Minimum direct gap, electron affinity and ionisation energy for films with (110) faces

The table lists the minimum direct gap, electron affinity and ionisation energy of 11 films with (110) faces, calculated with r2SCAN in GPAW. Structures come from an earlier relaxation with PBE.

| crystal | crystal structure | film | minimum direct gap (eV) | electron affinity (eV) | ionisation energy (eV) |
|---|---|---|---|---|---|
| TiSnSe4(110) | Imma | 5.3 Å | 0.824 | 5.18 | 5.880 |
| GaCuTe2(110) | I-42d | 4.3 Å | 1.558 | 3.76 | 5.159 |
| ZrGeTe4(110) | Cmc2_1 | 11.5 Å | 0.633 | 4.34 | 4.889 |
| GaP(110) | zinc blende | 11.7 Å | 2.109 | 4.15 | 5.611 |
| GaAs(110) | zinc blende | 4.1 Å | 2.082 | 3.68 | 5.522 |
| SiGeSn2(110) | C2/m | 12.2 Å, H-capped | 1.068 | 3.83 | 4.899 |
| InP(110) | – | 8 Å, P at the surface | 1.520 | 3.94 | 5.463 |
| SiSe2(110) | I-42d | 12.1 Å | 2.283 | 4.19 | 6.474 |
| NaCl(110) | rock salt | 6.0 Å | 4.820 | 1.58 | 6.398 |
| GeSn(110) | zinc blende | 11.0 Å, H-capped | 0.593 | 4.01 | 4.608 |
| BeS(110) | zinc blende | 15.5 Å | 3.824 | 3.50 | 6.780 |

NaCl(110) has the largest minimum direct gap, at 4.820 eV. GeSn(110) has the smallest, at 0.593 eV. The ionisation energy mostly follows the minimum direct gap. A crystal whose minimum direct gap is larger usually also has a higher ionisation energy.

An exception appears with GaCuTe2(110), whose minimum direct gap of 1.558 eV exceeds that of TiSnSe4(110) (0.824 eV). Its ionisation energy, 5.159 eV, is nevertheless lower than that of TiSnSe4(110), 5.880 eV. Among the 3 crystals that contain germanium, the minimum direct gap averages 0.765 eV. The other crystals average 2.377 eV.